# Density and formation energy of crystals that contain indium

We calculated the density and formation energy of 13 crystals that contain indium with PET-OMAD-S in UPET. The table gives the values. The column for mean atomic mass was filled in from the formulas, not from the calculations.

| crystal | mean atomic mass (u) | density (g/cm³) | formation energy (eV/atom) |
|---|---|---|---|
| GaInBi2 (P3m1) | 150.6 | 7.2 | 0.0715 |
| In4B2Sb2AsP3 (Cm) | 74.4 | 5.9 | 0.0651 |
| InSn (C2/m) | 116.8 | 7.5 | -0.0069 |
| In4P3N (Amm2) | 70.8 | 5.2 | -0.0498 |
| Al5In3Sb3As2P3 (Pm) | 68.0 | 4.4 | -0.2341 |
| InPt4Sb (C2/m) | 169.5 | 14.7 | -0.2360 |
| AlGaIn4As6 (C222) | 83.8 | 5.3 | -0.2407 |
| In4Te3 (R-3m) | 120.3 | 6.8 | -0.2563 |
| Sc2In2BN5 (R3m) | 40.0 | 6.3 | -0.4200 |
| InPd2 (Pnma) | 109.2 | 11.2 | -0.5325 |
| ScAlInN3 (P-3m1) | 38.1 | 5.9 | -1.0184 |
| Sc3GaInN5 (Cm) | 38.9 | 5.8 | -1.2168 |
| Sc3Al2InN6 (P1) | 32.3 | 5.1 | -1.3700 |

Across the table, the mean atomic mass was generally higher for crystals whose density was higher. Sc2In2BN5 did not follow this tendency. Its density was higher than that of AlGaIn4As6 (6.3 g/cm³ against 5.3 g/cm³), yet its mean atomic mass was lower, at 40.0 u against 83.8 u. We traced the lower density of AlGaIn4As6 to its volume per atom of 26.3 Å³, against 10.6 Å³ for Sc2In2BN5. Its heavier atoms were not enough to offset this.